## Band gap on the k-point mesh and maximum atomic spin moment of crystals of three elements

For 9 crystals of three elements, the band gap on the k-point mesh and maximum atomic spin moment given here were computed with PBE+U, using VASP. Gaps under 0.1 eV are given as zero. No calculation lies behind the mean atomic mass, which is determined by the composition given in the formula.

```
crystal           gap on the k-point mesh (eV)  max. spin moment of an atom (μB)  mean atomic mass (u)
BaFe2O4 (Cm)                              3.18                               4.1                  44.7
VCrO4 (Cmcm)                              2.04                               2.9                  27.8
BaCr2F10 (Fmm2)                           1.87                               2.0                  33.2
CrGeO3 (P-1)                              1.54                               3.7                  34.5
La3MnO6 (Cmc2_1)                          0.91                               3.8                  56.8
LiV7O12 (C2/m)                            0.67                               1.9                  27.8
EuCo2C2 (I4/mcm)                          0.00                               6.7                  58.8
V7MnO12 (R-3)                             0.00                               4.7                  30.2
Gd5Re2C7 (Cmmm)                           0.00                               6.9                  88.8
```

Of the crystals in the table, Gd5Re2C7 has the largest maximum atomic spin moment, at 6.9 μB, and LiV7O12 has the smallest, at 1.9 μB. Crystals with a larger maximum atomic spin moment tend to have a higher mean atomic mass as well, though the trend is not strict. Not every pair follows it, however. For V7MnO12 the maximum atomic spin moment is 4.7 μB and for CrGeO3 it is 3.7 μB, so V7MnO12 has the larger maximum atomic spin moment, but its mean atomic mass of 30.2 u is lower than the 34.5 u found for CrGeO3.